Crystals of space group P-6m2 that contain nitrogen: lattice parameters a

I calculated the lattice parameters a of 10 crystals of space group P-6m2 that contain nitrogen with r2SCAN+rVV10, using VASP 6.6.1, and put the results in the table below. The mean atomic mass column comes straight from the chemical formula, not from the calculations.

<table>
<tr><th>crystal</th><th>a (Å)</th><th>mean atomic mass (u)</th></tr>
<tr><td>AlBN2</td><td>2.86</td><td>16.5</td></tr>
<tr><td>AlBPN</td><td>3.15</td><td>20.7</td></tr>
<tr><td>GaBN2</td><td>2.93</td><td>27.1</td></tr>
<tr><td>GaBPN</td><td>3.48</td><td>31.4</td></tr>
<tr><td>AlBAsN</td><td>3.24</td><td>31.7</td></tr>
<tr><td>B2SbN</td><td>3.34</td><td>39.3</td></tr>
<tr><td>GaBAsN</td><td>3.28</td><td>42.4</td></tr>
<tr><td>InBPN</td><td>3.41</td><td>42.7</td></tr>
<tr><td>AlBSbN</td><td>3.46</td><td>43.4</td></tr>
<tr><td>InN</td><td>3.62</td><td>64.4</td></tr>
</table>

I get the largest lattice parameter a for InN, 3.62 Å, and the smallest lattice parameter a for AlBN2, 2.86 Å. I see a tendency for a higher mean atomic mass to come with a larger lattice parameter a, with a few entries that don't follow it. I'd point to GaBAsN and GaBPN as one exception. The mean atomic mass is 42.4 u for GaBAsN and 31.4 u for GaBPN, while the lattice parameter a is 3.28 Å for GaBAsN and 3.48 Å for GaBPN, so the lattice parameter a of GaBAsN is smaller despite its higher mean atomic mass. Along AlBPN 3.15 Å, GaBPN 3.48 Å, InBPN 3.41 Å there is no steady trend in the lattice parameter a, even though only one element moves down the group.